This brief covers 10 crystals that contain copper. The c-axis Drude plasma energy, mean nearest-neighbour distance and formation energy in the table come from my r2SCAN calculations in the unnamed code.

| crystal | structure | c-axis Drude plasma energy (eV) | mean nearest-neighbour distance (Å) | formation energy (eV/atom) |
|---|---|---|---|---|
| CuRh | P3m1 | 5.15 | 2.5711 | 0.0575 |
| LiCu2P2 | I4/mmm | 5.03 | 2.3734 | -0.3862 |
| Al3NiCuRu | P3m1 | 5.44 | 2.5132 | -0.5534 |
| Al4CuIr | I422 | 4.96 | 2.5439 | -0.4445 |
| InCuSn2 | P4/mmm | 8.81 | 3.1431 | 0.3142 |
| AlCuPd2 | P4/mmm | 6.00 | 2.6283 | -0.6277 |
| In2Cu2Au | P3m1 | 5.74 | 2.6015 | -0.1129 |
| NiCu2Pt | P4/mmm | 5.32 | 2.5741 | -0.0667 |
| La2CdCu | P4/mmm | 3.99 | 3.2173 | -0.2412 |
| SrZnCuGe2 | I-4m2 | 4.12 | 2.6782 | -0.4274 |

For c-axis Drude plasma energy, the range runs from 3.99 eV for La2CdCu up to 8.81 eV for InCuSn2. The formation energy does not follow the c-axis Drude plasma energy in any clear way here.